**Films that contain aluminium: mean nearest-neighbour distance, minimum direct gap, surface energy and ionisation energy**

The following table gathers 15 films that contain aluminium. For each of them, the mean nearest-neighbour distance, minimum direct gap, surface energy and ionisation energy were obtained by calculation with PBEsol in the unnamed plane-wave code.

```
crystal             crystal structure    film  mean nearest-neighbour distance (Å)  minimum direct gap (eV)  surface energy (J/m²)  ionisation energy (eV)
YAlO3(11-20)                     R-3c   5.3 Å                               1.9109                      4.1                  1.328                   6.386
AlN(110)                  zinc blende   9.3 Å                               1.8465                      2.9                  2.426                   5.731
NbAlO4(010)                      Pbcn  11.3 Å                               1.8344                      2.8                  1.146                   6.835
SrAlGaS4(101)                  P4/nbm   9.2 Å                               2.3111                      2.4                  0.734                   6.010
Ga3AlAs4(11-20)                   R3m   4.0 Å                               2.3944                      1.8                  0.589                   5.332
Al2Ga2SiO8(001)                  C2/m  14.9 Å                               1.7834                      1.8                  1.593                   6.614
AlAs(10-10)                  wurtzite   6.9 Å                               2.4058                      1.7                  0.697                   5.429
GaAlP2(110)                    Pmc2_1  10.0 Å                               2.3160                      1.5                  0.819                   5.483
Al2In3As2P3(11-20)                R3m   8.2 Å                               2.4428                      1.5                  0.637                   5.327
Al3GaP2N2(11-20)                 P3m1   7.0 Å                               2.0209                      1.4                  0.565                   5.354
Al4PN3(11-20)                    P3m1   8.2 Å                               1.9080                      0.9                  1.021                   4.496
AlGa3P2N2(010)                     Cm   5.3 Å                               1.9959                      0.8                  1.057                   5.401
BaAlGeF(101)                   P4/nmm   3.9 Å                               2.5108                      0.7                  0.667                   3.380
Al2CuAgTe4(100)                 I-42m   9.1 Å                               2.5455                      0.6                  0.815                   4.982
AlIn2Cu3O6(010)                  C2/m  14.2 Å                               1.8846                      0.4                  1.092                   4.161
```

The minimum direct gap spans a range from 0.4 eV for AlIn2Cu3O6(010) up to 4.1 eV for YAlO3(11-20). On the whole, the ionisation energy is higher where the minimum direct gap is larger. This is a tendency, not a strict law. One departure from the rule is found in AlN(110), whose minimum direct gap of 2.9 eV is larger than the 1.8 eV of Al2Ga2SiO8(001), while its ionisation energy of 5.731 eV is lower than the 6.614 eV of Al2Ga2SiO8(001).